All the values in the table below come from calculations, not measurements: MACE-MPA-0 in MACE was used to work out the estimated Vickers hardness and density of 11 crystals of space group R3m that contain phosphorus.

| crystal | estimated Vickers hardness (GPa) | density (g/cm³) |
|---|---|---|
| Al2PN | 8.02 | 2.7 |
| Ga8As4P3N | 5.54 | 4.8 |
| Ga5As4P | 5.50 | 4.9 |
| Al2Ga3SbP4 | 5.42 | 3.8 |
| Ga3In2P5 | 5.32 | 4.2 |
| Al8As4P3N | 5.15 | 3.2 |
| Ga4InSbP4 | 4.95 | 4.5 |
| Al3In2As3P2 | 4.55 | 4.1 |
| AlGaSbP | 4.47 | 4.1 |
| Al5As2P2N | 3.31 | 3.1 |
| In4SbP2N | 2.90 | 5.3 |

Sorting the table by estimated Vickers hardness does not put the density into any recognisable order. The estimated Vickers hardness of Ga5As4P is 5.50 GPa, very close to the 5.42 GPa of Al2Ga3SbP4. Their density, on the other hand, is quite different, at 4.9 g/cm³ and 3.8 g/cm³.